## Bulk modulus, Poisson's ratio and volume per atom of crystals that contain palladium

Values of bulk modulus, Poisson's ratio and volume per atom were computed with PBEsol in VASP for 12 crystals that contain palladium. They are listed below.

```
crystal	bulk modulus (GPa)	Poisson's ratio	volume per atom (Å³)
HfAlPd2 (P4/mmm)	166.82	0.3865	15.6
Zr3Pd5 (P4/mmm)	166.97	0.3652	17.1
Cs2PdPt2S4 (C2/m)	23.83	0.3168	26.3
Ni2Pd3PtSi3 (Amm2)	211.64	0.3555	13.0
Zr2Pd (I4/mmm)	135.28	0.3293	19.4
LiPd (R-3m)	92.30	0.3207	13.5
Cd3Pd (Cu3Au type)	104.86	0.3646	18.1
Li2PdSb (F-43m)	76.22	0.3147	15.6
Na2PdC2 (P-3m1)	48.94	0.3077	17.9
CoPdSi4 (P4/mmm)	164.28	0.3549	14.0
CdPdO2 (P4/mmm)	150.12	0.4022	12.2
K4PdPt (R-3m)	14.68	0.2957	36.2
```

Of all crystals in the table, CdPdO2 has the highest Poisson's ratio, at 0.4022. K4PdPt has the lowest, at 0.2957. There is a tendency for the bulk modulus to be higher in crystals whose Poisson's ratio is higher. The trend is broken by CdPdO2 and Ni2Pd3PtSi3. With 0.4022, CdPdO2 has a higher Poisson's ratio than Ni2Pd3PtSi3 with 0.3555, but the bulk modulus of CdPdO2 (150.12 GPa) is lower than that of Ni2Pd3PtSi3 (211.64 GPa). Cd3Pd and CoPdSi4 form another exception. Although Cd3Pd has a higher Poisson's ratio than CoPdSi4 (0.3646 and 0.3549), the bulk modulus of Cd3Pd (104.86 GPa) is lower than that of CoPdSi4 (164.28 GPa).